Maximum atomic spin moment and defect formation energy of point defects in crystals that contain potassium: calculated values

Listed below are 13 point defects in crystals that contain potassium with their maximum atomic spin moment and defect formation energy. These are calculated values, obtained with PBEsol in VASP.

```json
[
  {"crystal": "K6MnSe4", "crystal structure": "P6_3mc", "defect": "Se vacancy (7-fold site), cell of 43 atoms", "max. spin moment of an atom (μB)": 4.15, "defect formation energy (eV)": 4.00},
  {"crystal": "K2MoCl6", "crystal structure": "Fm-3m", "defect": "Cl interstitial, cell of 37 atoms", "max. spin moment of an atom (μB)": 1.73, "defect formation energy (eV)": 3.23},
  {"crystal": "RbKAl2F8", "crystal structure": "Cmmm", "defect": "Al vacancy, cell of 23 atoms", "max. spin moment of an atom (μB)": 0.49, "defect formation energy (eV)": 16.47},
  {"crystal": "K2PtF6", "crystal structure": "P-3m1", "defect": "F interstitial, cell of 28 atoms", "max. spin moment of an atom (μB)": 0.39, "defect formation energy (eV)": 0.74},
  {"crystal": "K2ZrSb2S6", "crystal structure": "P-3", "defect": "S-on-Sb antisite, cell of 33 atoms", "max. spin moment of an atom (μB)": 0.17, "defect formation energy (eV)": 2.35},
  {"crystal": "RbKMg2F6", "crystal structure": "P4/mmm", "defect": "K-on-Mg antisite, cell of 30 atoms", "max. spin moment of an atom (μB)": 0.13, "defect formation energy (eV)": 7.61},
  {"crystal": "KMgP", "crystal structure": "Cmme", "defect": "H interstitial, −4.5% biaxial strain in the (110) plane, cell of 25 atoms", "max. spin moment of an atom (μB)": 0.10, "defect formation energy (eV)": 1.48},
  {"crystal": "K4NaCl5", "crystal structure": "Immm", "defect": "K vacancy (site 2 of 2), cell of 29 atoms", "max. spin moment of an atom (μB)": 0.07, "defect formation energy (eV)": 5.25},
  {"crystal": "KH", "crystal structure": "rock salt", "defect": "H interstitial, cell of 33 atoms", "max. spin moment of an atom (μB)": 0.04, "defect formation energy (eV)": 1.68},
  {"crystal": "KNa4Cl5", "crystal structure": "Immm", "defect": "Cl vacancy (site 3 of 3), cell of 29 atoms", "max. spin moment of an atom (μB)": 0.01, "defect formation energy (eV)": 4.31},
  {"crystal": "KCl", "crystal structure": "rock salt", "defect": "Cl vacancy, cell of 31 atoms", "max. spin moment of an atom (μB)": 0.01, "defect formation energy (eV)": 0.47},
  {"crystal": "RbKIBr", "crystal structure": "P4/mmm", "defect": "I vacancy, cell of 31 atoms", "max. spin moment of an atom (μB)": 0.01, "defect formation energy (eV)": 3.62},
  {"crystal": "K4Br3Cl", "crystal structure": "Im-3m", "defect": "Br vacancy, cell of 31 atoms", "max. spin moment of an atom (μB)": 0.01, "defect formation energy (eV)": 4.16}
]
```

As far as this table shows, the defect formation energy gives no clear indication of the maximum atomic spin moment. The defect formation energy ranges from 0.47 eV for the Cl vacancy in KCl to 16.47 eV for the Al vacancy in RbKAl2F8. The 3 crystals that contain rubidium have a mean defect formation energy of 9.23 eV, the others one of 2.77 eV.